Calculated band gaps of crystals of three elements

For 15 crystals of three elements we ran r2SCAN+D4 calculations in the unnamed code. The table shows the resulting band gaps. The mean atomic mass does not come out of the calculations but follows from the chemical formula.

\begin{tabular}{lrr}
\hline
crystal & mean atomic mass (u) & band gap (eV) \\
\hline
RbZnF3 (cubic perovskite) & 41.57 & 4.68 \\
V2AlC (P6\_3/mmc) & 35.22 & 0.00 \\
ZnAl2O4 (spinel) & 26.19 & 4.83 \\
KHF2 (I4/mcm) & 19.53 & 8.04 \\
CsPbCl3 (cubic perovskite) & 89.29 & 2.41 \\
Li2ZrO3 (C2/c) & 25.52 & 4.47 \\
CuInS2 (chalcopyrite) & 60.62 & 0.39 \\
PbZrO3 (Amm2) & 69.28 & 3.12 \\
HgCr2O4 (spinel) & 52.65 & 0.77 \\
K2CO3 (C2/c) & 23.03 & 4.68 \\
NaIO3 (Pnma) & 39.58 & 4.18 \\
LiNbO3 (R-3) & 29.57 & 4.43 \\
SrSnO3 (Pm-3m) & 50.87 & 2.28 \\
BaZrO3 (cubic perovskite) & 55.31 & 3.75 \\
MgAl2O4 (spinel) & 20.32 & 6.27 \\
\hline
\end{tabular}

Among these crystals, KHF2 has the largest band gap (8.04 eV) and V2AlC the smallest (0.00 eV). If you compare pairs of crystals, the one with the larger band gap mostly has the lower mean atomic mass. An example that breaks the pattern: PbZrO3 (band gap 3.12 eV, mean atomic mass 69.28 u) and V2AlC (band gap 0.00 eV, mean atomic mass 35.22 u). Although the band gap of PbZrO3 is larger, its mean atomic mass is higher. RbZnF3 is also an exception when compared with LiNbO3. Its band gap is larger, 4.68 eV compared with 4.43 eV, while its mean atomic mass is higher, 41.57 u compared with 29.57 u.